## Calculated maximum atomic spin moment and work function of films that contain cobalt

We calculated the maximum atomic spin moment and work function of 8 films that contain cobalt. The method was r2SCAN+rVV10. The calculations ran in the unnamed code. The crystal structures were relaxed beforehand with PBE.

```
crystal          crystal structure   film  max. spin moment of an atom (μB)  work function (eV)
MnCo2Ni(110)                  Pmm2  8.2 Å                              3.81                 4.8
Fe3CoNiPd(010)                Amm2  5.6 Å                              3.29                 4.6
Fe3Co2Ni(11-20)              P-3m1  6.0 Å                              3.21                 5.0
FeCoNi(11-20)                 P3m1  6.3 Å                              3.18                 4.3
Fe2CoNi(010)                    Cm  5.0 Å                              3.16                 4.3
GaCoAgO3(100)               Pmn2_1  8.0 Å                              2.62                 5.0
CoRh(11-20)                WC type  8.0 Å                              2.27                 4.5
Co2PdPt(110)                  Pmmm  6.5 Å                              2.23                 5.0
```

In this table the maximum atomic spin moment and the work function show no clear relation. The maximum atomic spin moment ranges from 2.23 μB for Co2PdPt(110) to 3.81 μB for MnCo2Ni(110). Averaged over the 5 crystals that contain nickel, the maximum atomic spin moment is 3.33 μB. Averaged over the others, it is 2.37 μB.